# Crystals that contain aluminium: c-axis product of resistivity and mean free path and volume per atom

The table below lists the c-axis product of resistivity and mean free path and volume per atom of 15 crystals that contain aluminium, all calculated with PBEsol in Quantum ESPRESSO 7.5.

| crystal | c-axis product of resistivity and mean free path (×10⁻¹⁶ Ω m²) | volume per atom (Å³) |
|---|---|---|
| TiTaAlRu (P4mm) | 20.28 | 15.61 |
| TiAl2Ni (P4/mmm) | 13.68 | 13.69 |
| AlAg (P4/mmm) | 8.35 | 16.30 |
| TiAlCoNi (P4mm) | 6.62 | 12.24 |
| YAl2Si2 (P-3m1) | 94.37 | 19.59 |
| TaAlCoRu (P4mm) | 50.13 | 13.61 |
| NbAlRu2 (P4/mmm) | 39.56 | 14.36 |
| Al2Cu (P-3m1) | 14.27 | 14.28 |
| AlCu2Pt (R-3m) | 19.05 | 13.19 |
| Al3Ni2Ag (P4/mmm) | 9.27 | 13.10 |
| AlAu2 (I4/mmm) | 14.01 | 16.11 |
| Al3NiIrRu (P4mm) | 26.28 | 12.77 |
| Al2RhIr (P3m1) | 21.83 | 14.32 |
| Al2PtRh (P4/mmm) | 24.61 | 13.72 |
| Al3Ru2 (I4/mmm) | 30.78 | 13.45 |

The c-axis product of resistivity and mean free path ranges from 6.62 ×10⁻¹⁶ Ω m² for TiAlCoNi to 94.37 ×10⁻¹⁶ Ω m² for YAl2Si2. If the crystals are sorted by c-axis product of resistivity and mean free path, their volume per atom shows no clear pattern.